For 10 crystals that contain zirconium, the density and mean nearest-neighbour distance were calculated with PBEsol, using the unnamed plane-wave code, and are collected in the table. No calculation is involved in the mean atomic mass, which is fixed by the formula.

```
crystal              density (g/cm³)  mean nearest-neighbour distance (Å)  mean atomic mass (u)
ZrPt3 (P6_3/mmc)               17.57                               2.7940                 169.1
Zr2Hf2SnSe10 (R-3m)             6.98                               2.6951                  96.5
ZrTa2CrW2 (C2/m)               14.29                               2.6998                 145.5
ZrSn3O8 (Cm)                    5.57                               1.9955                  47.9
Zr2S3O (Pmc2_1)                 5.25                               2.3955                  49.1
ZrTiMoN3 (I4mm)                 7.37                               2.1067                  46.2
Zr2W2C3 (R3m)                  11.18                               2.1809                  83.7
EuZrC4 (C2/m)                   6.31                               1.6726                  48.5
Zr3HfO8 (Amm2)                  7.26                               2.0699                  48.3
Sr2ZrO4 (I4/mmm)                5.15                               2.1558                  47.2
```

Of the listed crystals, ZrPt3 has the largest mean nearest-neighbour distance, at 2.7940 Å, and EuZrC4 the smallest, at 1.6726 Å. Where the mean atomic mass is higher, the mean nearest-neighbour distance is usually larger too. One exception is given by EuZrC4 and ZrTiMoN3, with values of mean atomic mass of 48.5 u and 46.2 u and values of mean nearest-neighbour distance of 1.6726 Å and 2.1067 Å. Here the crystal with the higher mean atomic mass, EuZrC4, has the smaller mean nearest-neighbour distance. Although the mean atomic mass is almost equal for Zr2S3O (49.1 u) and EuZrC4 (48.5 u), the mean nearest-neighbour distance differs clearly, at 2.3955 Å against 1.6726 Å.